We calculated the Debye temperature and Young's modulus of 13 crystals that contain hydrogen with PBEsol, using Quantum ESPRESSO 7.5, and collected the results in this table.

| crystal | structure | elastic Debye temperature (K) | Young's modulus (GPa) |
|---|---|---|---|
| BeH2 | rutile | 1459.14 | 161.9 |
| LiNi3H4 | Pm-3m | 638.34 | 203.9 |
| BaSr2Al3Si3H3 | R3 | 427.62 | 100.6 |
| Sr2HN | R-3m | 340.15 | 76.5 |
| LaH2 | fluorite | 337.64 | 85.0 |
| H4BrN | P-43m | 334.12 | 32.1 |
| K2HF | P4/mmm | 327.70 | 36.9 |
| BaGaGeH | P3m1 | 313.05 | 91.8 |
| K2CdH4 | I4/mmm | 311.68 | 40.6 |
| K2HCl | P4/mmm | 269.24 | 26.2 |
| BaSrHN | Cm | 262.70 | 57.4 |
| K4H3Br | Pm-3m | 254.56 | 24.3 |
| CsBaH3 | cubic perovskite | 188.94 | 24.9 |

There is a general tendency here: the Young's modulus is mostly higher where the Debye temperature is higher. H4BrN doesn't follow this tendency: its Debye temperature is higher than that of BaSrHN (334.12 K against 262.70 K), yet its Young's modulus is lower (32.1 GPa against 57.4 GPa). Sr2HN and BaGaGeH also go against the trend. Sr2HN has the higher Debye temperature (340.15 K against 313.05 K), yet its Young's modulus is lower (76.5 GPa against 91.8 GPa).